### Crystals that contain zirconium: calculated density of states near the Fermi level, volume per atom and density

The density of states near the Fermi level, volume per atom and density of 6 crystals that contain zirconium were obtained from PBE+rVV10L calculations performed with VASP and are collected in the table. The mean atomic mass is not a result of the calculations but follows directly from the chemical formula.

| crystal | structure | mean atomic mass (u) | DOS within 0.2 eV of the Fermi level (states/eV per atom) | volume per atom (Å³) | density (g/cm³) |
|---|---|---|---|---|---|
| Zr2SiGe | Pmn2_1 | 71 | 0.2 | 18.282 | 6.430 |
| ZrV2 | cubic Laves | 64 | 2.0 | 16.394 | 6.520 |
| ZrMoP2 | Imm2 | 62 | 0.3 | 16.318 | 6.338 |
| ZrMoN2 | R-3m | 54 | 0.5 | 11.004 | 8.118 |
| ZrZnP | P-62m | 63 | 0.6 | 16.097 | 6.450 |
| ZrN | NiAs type | 53 | 0.3 | 12.048 | 7.252 |

A larger volume per atom is, in most cases, accompanied by a lower density. Zr2SiGe goes against this: its volume per atom is larger than that of ZrMoP2 (18.282 Å³ against 16.318 Å³), yet its density is higher (6.430 g/cm³ against 6.338 g/cm³). Density is obtained as the mean atomic mass divided by the volume per atom. With the mass in u and the volume in Å³, the quotient is multiplied by 1.6605 to give g/cm³. Of all entries, ZrMoN2 has the highest density and ZrMoP2 the lowest, with 8.118 g/cm³ and 6.338 g/cm³ respectively.